### Crystals that contain copper: calculated bulk modulus, maximum zone-centre phonon frequency without LO shift and density

Using PET-OMAD-S calculations run in UPET, the bulk modulus, maximum zone-centre phonon frequency without LO shift and density were determined for 12 crystals that contain copper. The results are shown below.

```
crystal             bulk modulus (GPa)  max. phonon at Γ, no LO shift (cm⁻¹)  density (g/cm³)
AlCu6Pb (Pmm2)                   110.7                                301.43             9.54
Mg3Cu3Sb4 (P-43m)                 56.2                                233.22             5.22
InCuAg2 (P-6m2)                   94.6                                209.42             9.63
Al2CuAg (Cm)                     104.2                                329.38             6.37
CuAg3 (Cu3Au type)               123.5                                192.43            10.46
ZrCu2WO6 (R-3)                   207.9                                790.17             7.45
Mg3Cu3As4 (P-43m)                 69.0                                275.12             4.78
TiAlCuIr (F-43m)                 178.7                                302.72             9.99
Ta2CuRu (P4mm)                   218.1                                215.78            14.51
Cu4Au3 (Imm2)                    154.9                                216.18            14.46
CuIr (CsCl type)                 246.6                                244.81            16.77
ZnGaCu (Pmmm)                     89.0                                262.36             7.11
```

On the whole, the bulk modulus follows the density, with crystals of higher density mostly showing a higher bulk modulus. Comparing CuAg3 with ZrCu2WO6 shows a departure from the tendency: CuAg3 has the higher density (10.46 g/cm³ versus 7.45 g/cm³) but the lower bulk modulus (123.5 GPa versus 207.9 GPa). Of the crystals listed, CuIr has the highest bulk modulus (246.6 GPa), while the lowest bulk modulus belongs to Mg3Cu3Sb4 (56.2 GPa).